# Results for crystals that contain lithium: formation energy and mean nearest-neighbour distance

For 6 crystals that contain lithium I calculated the formation energy and mean nearest-neighbour distance with PBE+D3, using VASP. The results are in the table. I took the mean atomic mass directly from the formula, as it did not come out of the calculations.

```
crystal,structure,formation energy (eV/atom),mean nearest-neighbour distance (Å),mean atomic mass (u)
LiAsSe2,P4/mmm,-0.52,2.6424,60.0
Ca4Li2ZnCd,R-3m,-0.19,3.2329,44.0
Ca4Li2CdHg,R-3m,-0.29,3.2650,60.9
LiAsSe2,Cc,-0.60,2.4772,60.0
CaLiGaAs2,P3m1,-0.84,2.5741,53.3
Li2AgSn2,I4_1/amd,-0.32,2.7395,71.8
```

There was a general tendency for a larger mean nearest-neighbour distance to go with a higher formation energy. Ca4Li2CdHg and Ca4Li2ZnCd did not fit this. The mean nearest-neighbour distance of Ca4Li2CdHg was larger (3.2650 Å against 3.2329 Å), but its formation energy was lower, −0.29 eV/atom against −0.19 eV/atom. Ca4Li2CdHg had the largest mean nearest-neighbour distance in the table (3.2650 Å), and LiAsSe2 (Cc) had the smallest mean nearest-neighbour distance (2.4772 Å).